We calculated the formation energy and band gap of 9 crystals that contain zinc with r2SCAN, using GPAW. The results are shown in the table below. The mean atomic mass is given for reference. It follows from the formula and is not something the calculations produce.

```
crystal     structure  mean atomic mass (u)  formation energy (eV/atom)  band gap (eV)
LaZn3SiPb    P6_3/mmc                 95.06                       −0.04           0.00
Zn3TlAs2P       P-6m2                 83.05                       −0.10           0.00
ZnCuSe2           R3m                 71.72                       −0.49           0.00
Cu2ZnSnS4        Aem2                 54.93                       −0.51           0.00
ZnAg2SnS4         I-4                 66.01                       −0.52           0.94
ZnS         NiAs type                 48.72                       −0.66           0.81
Zn2CdSeS2        P3m1                 64.38                       −0.85           1.19
Mg2ZnCdSe4       C2/m                 67.79                       −1.00           1.01
Cs4ZnHgCl8         Pm                 77.23                       −1.83           3.62
```

There is a tendency in the table: where the band gap is larger, the formation energy is usually lower. It is a tendency, not a strict law, so some crystals may not follow it. ZnAg2SnS4 does not follow this pattern. Its band gap of 0.94 eV is larger than the 0.81 eV of ZnS, yet its formation energy, −0.52 eV/atom, is higher than that of ZnS (−0.66 eV/atom).